# Results for volume per atom and Poisson's ratio of crystals of space group P3m1

The volume per atom and Poisson's ratio of 9 crystals of space group P3m1 were calculated with MACE-MPA-0+D3(BJ) by means of MACE 0.3.16. The values are reported in the table below.

| crystal | volume per atom (Å³) | Poisson's ratio |
|---|---|---|
| Ga4Se3S | 24.203 | 0.2542 |
| Mg3ZnSe4 | 25.295 | 0.3450 |
| GePbCO | 15.742 | 0.3750 |
| Al4Se3S | 23.700 | 0.2580 |
| SnSeS | 23.993 | 0.2491 |
| Hf2Se3S | 23.333 | 0.2063 |
| MgHgS2 | 24.183 | 0.3943 |
| Ga6As5N | 20.956 | 0.3344 |
| Hf4TeSe6S | 24.693 | 0.1563 |

For these crystals, knowledge of the volume per atom gives no clear indication of the Poisson's ratio. The comparison of SnSeS with MgHgS2 is instructive. With a volume per atom of 23.993 Å³ and 24.183 Å³, respectively, the two are almost alike in this respect, but their Poisson's ratios of 0.2491 and 0.3943 are clearly distinct.